**Table of calculated effective electron mass, minimum direct gap and effective hole mass: crystals that contain tin**

The table lists the effective electron mass, minimum direct gap and effective hole mass of 7 crystals that contain tin, calculated with PBE+D3 in SIESTA. A relaxation with PBE precedes these calculations and supplies the crystal structures.

```json
[
  {"crystal": "Cs2CdSnI6", "structure": "P4/m", "electron mass (mₑ)": 0.357, "minimum direct gap (eV)": 1.5, "hole mass (mₑ)": 0.32},
  {"crystal": "KLaSn2O6", "structure": "P4/mmm", "electron mass (mₑ)": 0.171, "minimum direct gap (eV)": 1.4, "hole mass (mₑ)": 1.77},
  {"crystal": "Cs2SnPbI6", "structure": "P4/m", "electron mass (mₑ)": 0.161, "minimum direct gap (eV)": 1.0, "hole mass (mₑ)": 0.15},
  {"crystal": "Si4GeSnN8", "structure": "Pm", "electron mass (mₑ)": 0.466, "minimum direct gap (eV)": 2.9, "hole mass (mₑ)": 1.39},
  {"crystal": "Mg2SiSnN4", "structure": "I-4", "electron mass (mₑ)": 0.247, "minimum direct gap (eV)": 2.4, "hole mass (mₑ)": 1.08},
  {"crystal": "Sn2Bi2O7", "structure": "Fd-3m", "electron mass (mₑ)": 0.399, "minimum direct gap (eV)": 2.8, "hole mass (mₑ)": 3.37},
  {"crystal": "SnSiO4", "structure": "P-42_1m", "electron mass (mₑ)": 0.263, "minimum direct gap (eV)": 1.5, "hole mass (mₑ)": 1.63}
]
```

Si4GeSnN8 has the largest effective electron mass in the table, at 0.466 mₑ, and Cs2SnPbI6 the smallest, at 0.161 mₑ. In general, the effective electron mass rises with the minimum direct gap, although not in every case. The tendency does not hold between Mg2SiSnN4 and Cs2CdSnI6: the minimum direct gap is 2.4 eV for Mg2SiSnN4 and 1.5 eV for Cs2CdSnI6, but the effective electron mass is 0.247 mₑ for Mg2SiSnN4 and 0.357 mₑ for Cs2CdSnI6, so Mg2SiSnN4 has the smaller effective electron mass.